## Volume per atom and density of states near the Fermi level of crystals of space group P-43m

This table holds calculated volume per atom and density of states near the Fermi level for 7 crystals of space group P-43m. The calculations used LDA and were run in CP2K 2026.2. Unlike the other columns, the mean atomic mass follows directly from the formula.

| crystal | volume per atom (Å³) | DOS within 0.2 eV of the Fermi level (states/eV per atom) | mean atomic mass (u) |
|---|---|---|---|
| Ga4Sb3As | 26.4 | 0.0 | 90 |
| MnInF4 | 17.3 | 0.2 | 41 |
| Mg3Cu3Sb4 | 23.6 | 0.4 | 75 |
| Mg3Cu3As4 | 19.3 | 0.5 | 56 |
| Mg3Cu3P4 | 17.3 | 0.5 | 39 |
| GaSb3N4 | 16.5 | 0.5 | 61 |
| Ni4N | 10.0 | 0.9 | 50 |

- A larger volume per atom tends to go with a lower density of states near the Fermi level. This is a tendency, not a strict rule.
- Compare Mg3Cu3As4 with MnInF4. The volume per atom is 19.3 Å³ for Mg3Cu3As4 and 17.3 Å³ for MnInF4. The density of states near the Fermi level is 0.5 states/eV per atom for Mg3Cu3As4 and 0.2 states/eV per atom for MnInF4, so Mg3Cu3As4 has the higher density of states near the Fermi level despite its larger volume per atom.
- The density of states near the Fermi level ranges from 0.0 states/eV per atom for Ga4Sb3As to 0.9 states/eV per atom for Ni4N.